Here we compare elastic constant C11 and shear modulus for 18 crystals of space group P4mm. The values come from calculations with EAM, run in LAMMPS.

```json
[
  {"crystal": "Fe2Co3Cu2Pt7", "C11 (GPa)": 318.60, "shear modulus (GPa)": 60},
  {"crystal": "Co2PdPt", "C11 (GPa)": 315.91, "shear modulus (GPa)": 66},
  {"crystal": "CoNi2Pt", "C11 (GPa)": 284.01, "shear modulus (GPa)": 61},
  {"crystal": "FeNi3Pt4", "C11 (GPa)": 283.54, "shear modulus (GPa)": 58},
  {"crystal": "Fe2Ni3Pt3", "C11 (GPa)": 265.29, "shear modulus (GPa)": 53},
  {"crystal": "Co3NiCu5Pt", "C11 (GPa)": 255.90, "shear modulus (GPa)": 60},
  {"crystal": "Fe2CoNi", "C11 (GPa)": 252.97, "shear modulus (GPa)": 46},
  {"crystal": "FeCo2Pd", "C11 (GPa)": 249.51, "shear modulus (GPa)": 51},
  {"crystal": "CoNi4Pd2Pt", "C11 (GPa)": 239.92, "shear modulus (GPa)": 60},
  {"crystal": "Fe2Co3Pd3", "C11 (GPa)": 237.72, "shear modulus (GPa)": 54},
  {"crystal": "Fe2Co2NiPt", "C11 (GPa)": 237.04, "shear modulus (GPa)": 68},
  {"crystal": "FeNi3Pd2", "C11 (GPa)": 220.63, "shear modulus (GPa)": 50},
  {"crystal": "Ag2Au3Pt", "C11 (GPa)": 213.28, "shear modulus (GPa)": 33},
  {"crystal": "Fe2Co3Ni3", "C11 (GPa)": 193.33, "shear modulus (GPa)": 60},
  {"crystal": "Fe2Ag3Pd3", "C11 (GPa)": 184.47, "shear modulus (GPa)": 49},
  {"crystal": "Ag3Au2Pd3", "C11 (GPa)": 173.62, "shear modulus (GPa)": 37},
  {"crystal": "Cu3Ag3Au2", "C11 (GPa)": 156.82, "shear modulus (GPa)": 35},
  {"crystal": "Mg3Ag13", "C11 (GPa)": 101.64, "shear modulus (GPa)": 22}
]
```

Crystals with a higher shear modulus mostly have a higher elastic constant C11 as well. The trend is not strict. Take Fe2Co2NiPt and FeNi3Pt4. Fe2Co2NiPt has the higher shear modulus, 68 GPa against 58 GPa. But its elastic constant C11 is lower, 237.04 GPa against 283.54 GPa. Fe2Co2NiPt has the highest shear modulus in the table, at 68 GPa. Mg3Ag13 has the lowest shear modulus, at 22 GPa.

These results say nothing about whether the crystals can all be made. Some are known only on paper.